We ran r2SCAN calculations in VASP 6.6.1 for 17 crystals that contain strontium. The table shows the resulting density, formation energy and minimum direct gap.

| crystal | density (g/cm³) | formation energy (eV/atom) | minimum direct gap (eV) |
|---|---|---|---|
| Sr4Te3S (Pm-3m) | 4.477 | -2.076 | 2.27 |
| Sr2HfSnO6 (P4/mmm) | 6.916 | -3.108 | 3.86 |
| SrCa3Zn2As4 (Amm2) | 3.632 | -1.000 | 0.67 |
| SrZnO2 (R-3m) | 4.066 | -2.202 | 3.35 |
| Sr3Hf2SnO9 (P4/mmm) | 7.131 | -3.312 | 4.13 |
| BaSrZr2O6 (Cmmm) | 5.766 | -3.628 | 3.95 |
| Sr3Ga2O6 (I4/mmm) | 5.494 | -2.681 | 2.48 |
| SrMoSe4 (I4_1/a) | 4.597 | -0.925 | 0.61 |
| SrSiAs2 (I-42d) | 4.325 | -0.753 | 1.38 |
| SrGeTeO6 (P312) | 5.237 | -2.033 | 4.17 |
| Sr2ZrHfO6 (Fm-3m) | 6.385 | -3.658 | 4.08 |
| BaSr2Ge3O9 (P4/mmm) | 6.560 | -2.437 | 1.07 |
| BaSrZnP2 (Cmc2_1) | 4.339 | -1.108 | 1.09 |
| SrTe2C2N2 (C2/c) | 3.885 | -0.279 | 2.70 |
| SrPt2PbO6 (P-6m2) | 9.107 | -1.198 | 1.81 |
| Sr2PdO3 (Immm) | 6.022 | -2.321 | 0.89 |
| SrMgHfTiO6 (F-43m) | 5.775 | -3.217 | 2.33 |

SrPt2PbO6 has the highest density here (9.107 g/cm³). SrCa3Zn2As4 has the lowest (3.632 g/cm³). The formation energy and the density tend to move in opposite directions. Compare SrPt2PbO6 (formation energy -1.198 eV/atom, density 9.107 g/cm³) with BaSrZr2O6 (formation energy -3.628 eV/atom, density 5.766 g/cm³). Here the crystal with the higher formation energy has the higher density. Another exception is SrMoSe4 compared with SrZnO2. The higher formation energy belongs to SrMoSe4, with -0.925 eV/atom versus -2.202 eV/atom for SrZnO2. The density of SrMoSe4 is still higher, at 4.597 g/cm³ versus 4.066 g/cm³ for SrZnO2.